Listed below are the formation energy, basal-plane lattice thermal conductivity at 300 K and minimum optical phonon frequency of 10 crystals that contain phosphorus, as calculated using r2SCAN and the unnamed code.

| crystal | structure | formation energy (eV/atom) | basal-plane lattice thermal conductivity at 300 K (W/(m K)) | min. optical phonon at Γ (cm⁻¹) |
|---|---|---|---|---|
| Al3Ga3AsP5 | P3m1 | -0.605 | 54.9 | 50 |
| CdPbP2 | I-42d | 0.005 | 15.9 | 50 |
| Ga2In4As3P3 | P3m1 | -0.383 | 19.4 | 33 |
| AlGaIn2P4 | R3m | -0.471 | 41.1 | 49 |
| In3SbAsP | P3m1 | -0.295 | 13.4 | 36 |
| Ga3AsP2 | P-4m2 | -0.497 | 42.9 | 63 |
| AlGa3P4 | P3m1 | -0.571 | 71.0 | 68 |
| Ga5SbAsP3 | R3m | -0.398 | 27.0 | 43 |
| AlIn4P5 | R3m | -0.429 | 37.6 | 42 |
| In5SbAsP3 | R3m | -0.315 | 14.6 | 30 |

Among the crystals considered, CdPbP2 has the highest formation energy (0.005 eV/atom) and Al3Ga3AsP5 the lowest (-0.605 eV/atom). The formation energy tends to be lower where the basal-plane lattice thermal conductivity at 300 K is higher, although the trend is not strict. One departure from the trend involves CdPbP2 and In3SbAsP: CdPbP2 has the higher basal-plane lattice thermal conductivity at 300 K of the two (15.9 W/(m K) versus 13.4 W/(m K)) but the higher formation energy (0.005 eV/atom versus -0.295 eV/atom). For the 6 crystals that contain gallium, the mean formation energy amounts to -0.487 eV/atom. The remaining crystals average -0.259 eV/atom.